Table of densities of states near the Fermi level for crystals that contain silicon

Using VASP with r2SCAN+rVV10, the densities of states near the Fermi level were computed for 12 crystals that contain silicon. The table below summarises the results. Before these calculations, the structures had been relaxed using PBEsol. Unlike the other columns, the mean atomic mass was taken from the formula rather than calculated.

```
crystal        structure  DOS within 0.2 eV of the Fermi level (states/eV per atom)  mean atomic mass (u)
CeMoSi            P4/nmm                                                       1.90                 88.05
ZrTiSi2Ge2          F222                                                       0.32                 56.75
Ta2MoSi6            C222                                                       0.28                 69.60
Si3Ge4Pb2C           R3m                                                       0.21                 80.12
ZrSi3SnC3           P3m1                                                       0.23                 41.28
Ni6SiSe2            I4mm                                                       0.55                 59.80
CaSi2               R-3m                                                       0.15                 32.08
NbSi2             P6/mmm                                                       0.49                 49.69
Si7Ge                 R3                                                       0.08                 33.65
NiSi               P2_13                                                       0.31                 43.39
SiGeC               P3m1                                                       0.16                 37.58
PdPtSi      half-Heusler                                                       0.44                109.86
```

The density of states near the Fermi level ranged from 0.08 states/eV per atom for Si7Ge to 1.90 states/eV per atom for CeMoSi. A higher mean atomic mass was usually found in the crystals whose density of states near the Fermi level was higher. This tendency did not hold for NbSi2 and Si3Ge4Pb2C. Although NbSi2 had the higher density of states near the Fermi level (0.49 states/eV per atom against 0.21 states/eV per atom), its mean atomic mass of 49.69 u was lower than the 80.12 u of Si3Ge4Pb2C.

The calculations said nothing about whether all of these crystals could be made. Several of them had only been proposed on paper.